Distance to the site's neighbours and density of states near the Fermi level computed for point defects in crystals that contain iridium

We used the unnamed code with r2SCAN to calculate the distance to the site's neighbours and density of states near the Fermi level of 15 point defects in crystals that contain iridium, and the table summarizes what came out.

| crystal | crystal structure | defect | mean distance to neighbours (Å) | DOS within 0.4 eV of the Fermi level (states/eV per atom) |
|---|---|---|---|---|
| CaIrO3 | Cmcm | N-doped, cell of 30 atoms | 1.9070 | 0.30 |
| TiIrO4 | Cmmm | Al-doped, cell of 24 atoms | 1.9139 | 0.34 |
| IrO2 | rutile | 3.12% C | 1.9172 | 0.46 |
| LaGa2PtIr | Cmme | Au-doped, cell of 30 atoms | 2.6113 | 0.48 |
| V3Ir | Pm-3n | Pt-doped, cell of 32 atoms | 2.6785 | 0.77 |
| IrGe4 | P3_121 | Sn-doped, cell of 30 atoms | 2.6875 | 0.21 |
| VIr | P4/mmm | W-doped, cell of 32 atoms | 2.7035 | 0.97 |
| FeIr4 | I4/m | Cu-doped, cell of 30 atoms | 2.7039 | 0.78 |
| Ga3In5Ir4 | P-43m | Sn-doped, cell of 24 atoms | 2.7043 | 0.44 |
| CrIr3 | Cu3Au type | Mo-doped, cell of 32 atoms | 2.7048 | 0.69 |
| Pt3IrSi4 | Pm | 8.33% Ga | 2.7053 | 0.22 |
| Ir5Sn7 | I4mm | Co-doped, cell of 36 atoms | 2.7081 | 0.36 |
| Al4CoCu2Ir | Cmm2 | Ni-doped, cell of 32 atoms | 2.7349 | 0.16 |
| Sc4Ir7Si6 | Im-3m | Mg-doped, cell of 34 atoms | 2.8472 | 0.39 |
| Nb3Ir | Pm-3n | Ta-doped, cell of 32 atoms | 2.9892 | 0.69 |

The density of states near the Fermi level does not follow the distance to the site's neighbours in any evident way here. The distance to the site's neighbours is largest for Ta-doped Nb3Ir (2.9892 Å) and smallest for N-doped CaIrO3 (1.9070 Å).